# The mean nearest-neighbour distances of crystals that contain indium

None of the numbers below were measured. The mean nearest-neighbour distances of these 18 crystals that contain indium were calculated with r2SCAN in the unnamed plane-wave code. The mean atomic mass is simply worked out from the formula, not calculated like the other properties.

| crystal | structure | mean nearest-neighbour distance (Å) | mean atomic mass (u) |
|---|---|---|---|
| AlGa2InO6 | Cm | 1.8760 | 37.7 |
| YAlIn2N4 | I4/mmm | 2.1466 | 50.2 |
| Ti3InN | Pm-3m | 2.2642 | 54.5 |
| In2FeS4 | spinel | 2.4276 | 59.1 |
| AlGaIn2Se4S2 | P1 | 2.4886 | 70.6 |
| In2AgAuS4 | I-4 | 2.4984 | 82.8 |
| Sc4InBAs6 | P3m1 | 2.5151 | 62.9 |
| AlInAs2 | P-6m2 | 2.5471 | 72.9 |
| In2S3 | P-3m1 | 2.5798 | 65.2 |
| InCdSbS | R3m | 2.6284 | 95.3 |
| In2Co | Fddd | 2.6564 | 96.2 |
| GaIn3P4 | Cmmm | 2.6627 | 67.3 |
| GaInBiSb | R3m | 2.7703 | 128.8 |
| InRh | CsCl type | 2.7749 | 108.9 |
| In2CdAg5 | I4/mmm | 2.9580 | 110.2 |
| InAu6Sn | Fm-3m | 2.9796 | 176.9 |
| In3Ag | P-3m1 | 3.0544 | 113.1 |
| In4Ag | I4/mmm | 3.1308 | 113.4 |

In4Ag has the largest mean nearest-neighbour distance in the table, at 3.1308 Å, and AlGa2InO6 the smallest, at 1.8760 Å. The mean atomic mass generally follows the mean nearest-neighbour distance. Crystals with a larger mean nearest-neighbour distance mostly show a higher mean atomic mass, even if not all of them do. Not every crystal fits. In2S3 has a mean nearest-neighbour distance of 2.5798 Å and In2AgAuS4 one of 2.4984 Å, so the mean nearest-neighbour distance of In2S3 is larger. Yet the mean atomic mass of In2S3 is lower: 65.2 u against 82.8 u. A similar mean nearest-neighbour distance does not guarantee a similar mean atomic mass. In2CdAg5 and InAu6Sn are close in mean nearest-neighbour distance (2.9580 Å and 2.9796 Å) yet differ clearly in mean atomic mass (110.2 u and 176.9 u). These calculations say nothing about whether each crystal can be made in practice. Some of them exist only on paper.